This table gives calculated values of the band gap and effective electron mass for 9 crystals of three elements, with every calculation done in GPAW at the r2SCAN+D3(BJ) level.

| crystal | structure | band gap (eV) | electron mass (mₑ) |
|---|---|---|---|
| Mo4Se7S | P3m1 | 0.665 | 0.7 |
| ZrPtS4 | P2/m | 0.885 | 0.4 |
| AlB3P4 | Imm2 | 0.959 | 0.3 |
| WSeS | Pm | 1.018 | 0.5 |
| Sn3Se5S | P31m | 1.052 | 0.3 |
| CaZn2P2 | P-3m1 | 1.103 | 0.3 |
| H2C7S6 | P-1 | 1.188 | 2.4 |
| Sn3Se2S4 | P-1 | 1.388 | 0.4 |
| BaLi2S2 | P-3m1 | 3.098 | 0.6 |

The band gap ranges from 0.665 eV for Mo4Se7S, which has the smallest band gap, up to 3.098 eV for BaLi2S2, which has the largest band gap. There is no clear link between the effective electron mass and the band gap in the data collected here.